**Poisson's ratio and volume per atom for crystals that contain molybdenum: calculated values**

Listed below are 13 crystals that contain molybdenum with their Poisson's ratio and volume per atom. All values were calculated with PBE+D3(BJ) in the unnamed plane-wave code.

```
crystal      structure  Poisson's ratio  volume per atom (Å³)
CrMoO6              Pm            0.318                 14.93
ZrMoS4           P-6m2            0.302                 19.34
HfMoS4           P-6m2            0.285                 19.25
Nb2Mo2TeSe7       P3m1            0.261                 20.97
Ta2Mo2TeSe7       P3m1            0.249                 21.08
Nb2WMoS8          Pmm2            0.248                 18.05
NbMoSe4           Pmma            0.247                 20.27
Mo2TeSeS2          R3m            0.216                 19.38
MoSeS            P-3m1            0.206                 18.50
WMoS4            P-6m2            0.202                 17.37
MoSeS            P-6m2            0.202                 18.46
WMoSe3S           P3m1            0.197                 19.14
WMoSe4           P-6m2            0.196                 19.79
```

Of all crystals listed, Ta2Mo2TeSe7 has the largest volume per atom, at 21.08 Å³, and CrMoO6 the smallest, at 14.93 Å³. No clear tendency is found when the volume per atom is compared with the Poisson's ratio in this set. Averaged over the 3 crystals that contain tellurium, the volume per atom comes to 20.48 Å³. The other crystals give a mean of 18.51 Å³.